Comparing maximum atomic spin moments across crystals of space group R-3m

Here we have calculated the maximum atomic spin moments for 11 crystals of space group R-3m, using PBEsol as the method and VASP as the program, and collected the results in a table. The structures used here were not relaxed with the same method but had been relaxed beforehand with PBE. One column needs no calculation at all: the mean atomic mass comes straight from the formula of each crystal.

| crystal | max. spin moment of an atom (μB) | mean atomic mass (u) |
|---|---|---|
| Li2FeIrO4 | 3.90 | 40.74 |
| CrAuO2 | 2.87 | 70.24 |
| GaTlFe2Co4 | 2.80 | 77.69 |
| CoRh | 1.87 | 80.92 |
| CdNiO2 | 1.51 | 50.78 |
| CoRu4 | 1.39 | 92.64 |
| CoMo | 0.92 | 77.44 |
| LiNiO2 | 0.75 | 24.41 |
| Ni4Pd | 0.71 | 68.24 |
| Ni3Ru | 0.52 | 69.29 |
| Zn12WMo | 0.00 | 76.02 |

If we sort the table by maximum atomic spin moment, Li2FeIrO4 comes out on top with 3.90 μB, and Zn12WMo sits at the bottom with 0.00 μB. Sorting the table by mean atomic mass leaves the values of maximum atomic spin moment in no recognisable order, so the two appear unrelated in this set. Looking only at the mean atomic mass, we could hardly tell CrAuO2 (70.24 u) from Ni3Ru (69.29 u). Their maximum atomic spin moment, on the other hand, is clearly different, with 2.87 μB and 0.52 μB.